The data set covers 8 crystals with the fcc structure. For each of them the lattice parameter a, elastic constant C11 and elastic constant C12 were calculated in VASP with optB86b-vdW, and the results are listed in the table.

| crystal | a (Å) | C11 (GPa) | C12 (GPa) |
|---|---|---|---|
| In | 4.74 | 40 | 40 |
| Ag | 4.09 | 130 | 96 |
| Ti | 4.07 | 138 | 101 |
| Au | 4.12 | 175 | 151 |
| Pd | 3.90 | 224 | 172 |
| Ni | 3.49 | 294 | 170 |
| Pt | 3.95 | 330 | 238 |
| Ru | 3.79 | 494 | 244 |

The lattice parameter a is largest for In, with 4.74 Å, and smallest for Ni, with 3.49 Å. In general, the elastic constant C11 runs against the lattice parameter a: where the lattice parameter a is larger, the elastic constant C11 is usually lower. One departure from this trend is Au: its lattice parameter a of 4.12 Å is larger than that of Ag (4.09 Å), yet its elastic constant C11, 175 GPa, is higher than the 130 GPa of Ag.